**Crystals of four elements: volume per atom and formation energy**

We look at 14 crystals of four elements. Their volume per atom and formation energy were calculated with PBEsol. The code was the unnamed code. Unlike the other columns, the mean atomic mass is not computed. The formula gives it.

```
crystal              volume per atom (Å³)  formation energy (eV/atom)  mean atomic mass (u)
SrTi2PbO6 (P4mm)                    12.00                     -2.8140                    49
Ti12GaIn2Sn (P-6m2)                 17.01                     -0.2605                    62
Li2Mg2BiAs (P4mm)                   20.03                     -0.5119                    58
Zr2VWO8 (Cmmm)                      11.82                     -2.7474                    45
Zr2TiGe3O9 (Amm2)                   13.28                     -2.3268                    39
Si5Ge5SnC (Pm)                      20.20                      0.2195                    53
SrHg2AsP (P4mm)                     27.23                     -0.2844                   119
Zr4Hf4C3N5 (Cm)                     11.94                     -1.6006                    74
HfPd6Si3Ge3 (P-6m2)                 15.43                     -0.4131                    86
Mg2CdWTe6 (Pmmn)                    31.56                     -0.0813                   111
V5Ni4Pt4Ge3 (Pm)                    13.14                     -0.3343                    93
Mg2ZnSe2S (Cmc2_1)                  23.62                     -1.0853                    51
GaInSbP (R3m)                       27.07                     -0.1724                    84
Mg2ZnCdSe4 (P4/mmm)                 20.42                     -0.8261                    68
```

The volume per atom ranges from 11.82 Å³ for Zr2VWO8 to 31.56 Å³ for Mg2CdWTe6. As a rule, a higher formation energy comes with a larger volume per atom. The rule is not strict. Compare Ti12GaIn2Sn with Mg2ZnSe2S. Ti12GaIn2Sn has the higher formation energy: -0.2605 eV/atom against -1.0853 eV/atom. Its volume per atom is smaller, though: 17.01 Å³ against 23.62 Å³. Si5Ge5SnC versus SrHg2AsP is likewise an exception. Formation energy: 0.2195 eV/atom for Si5Ge5SnC, -0.2844 eV/atom for SrHg2AsP. So Si5Ge5SnC has the higher formation energy. Volume per atom: 20.20 Å³ for Si5Ge5SnC, 27.23 Å³ for SrHg2AsP. So its volume per atom is smaller. The mean volume per atom is 12.35 Å³ for the 3 crystals that contain zirconium, and 20.70 Å³ for the others.